# Results for point defects in crystals that contain molybdenum: calculated maximum shift of a host atom and defect formation energy

Listed below are the maximum shift of a host atom and defect formation energy of 6 point defects in crystals that contain molybdenum, as obtained from calculations at the MACE-MPA-0 level with MACE.

| crystal | crystal structure | defect | max. shift of a host atom (Å) | defect formation energy (eV) |
|---|---|---|---|---|
| MoSiN2 | P3m1 | Mo interstitial, cell of 37 atoms | 1.75 | 3.6 |
| WMo | Cmme | N interstitial, −1.6% biaxial strain in the (001) plane, cell of 37 atoms | 0.36 | 1.5 |
| Al8Mo3 | C2/m | Mo vacancy (11-fold site), cell of 32 atoms | 0.18 | 0.5 |
| WMoN2 | Pmm2 | W vacancy, cell of 31 atoms | 0.08 | 0.1 |
| Ru6WMo | P-6m2 | W-on-Ru antisite (site 1 of 2), cell of 24 atoms | 0.07 | 0.6 |
| NbMo | Cmmm | Nb-on-Mo antisite, −1.5% biaxial strain in the (100) plane, cell of 32 atoms | 0.03 | 0.1 |

With a maximum shift of a host atom of 1.75 Å, the Mo interstitial in MoSiN2 stands at the top of the set. The Nb-on-Mo antisite in NbMo stands at the bottom, with 0.03 Å. On the whole, a higher defect formation energy is accompanied by a larger maximum shift of a host atom. An exception is the W-on-Ru antisite in Ru6WMo. Its defect formation energy (0.6 eV) is higher than that of the Mo vacancy in Al8Mo3 (0.5 eV), yet its maximum shift of a host atom, 0.07 Å, is smaller than the 0.18 Å of the Mo vacancy in Al8Mo3. Defect energies are given for neutral defects, taking the pure elements as the source and sink of exchanged atoms.